# Summary of lattice parameter b, density of states near the Fermi level and lattice parameter c across crystals of space group Ccce

Below are lattice parameter b, density of states near the Fermi level and lattice parameter c of 7 crystals of space group Ccce. All values come from PBE calculations run in Quantum ESPRESSO 7.5.

| crystal | b (Å) | DOS within 0.2 eV of the Fermi level (states/eV per atom) | c (Å) |
|---|---|---|---|
| PdSb4 | 12.07 | 0.62 | 6.5762 |
| In4Au | 12.37 | 0.40 | 6.5310 |
| In4Ag | 12.55 | 0.41 | 6.4497 |
| IrSn4 | 11.69 | 0.41 | 6.3699 |
| PtSn4 | 11.59 | 0.35 | 6.5364 |
| In4Cu | 12.11 | 0.38 | 6.3305 |
| In4Pd | 12.04 | 0.51 | 6.4055 |

Knowing the lattice parameter c of a crystal here says little about its density of states near the Fermi level. Going down the group in In4Cu 0.38 states/eV per atom, In4Ag 0.41 states/eV per atom, In4Au 0.40 states/eV per atom, the density of states near the Fermi level does not move in one direction throughout.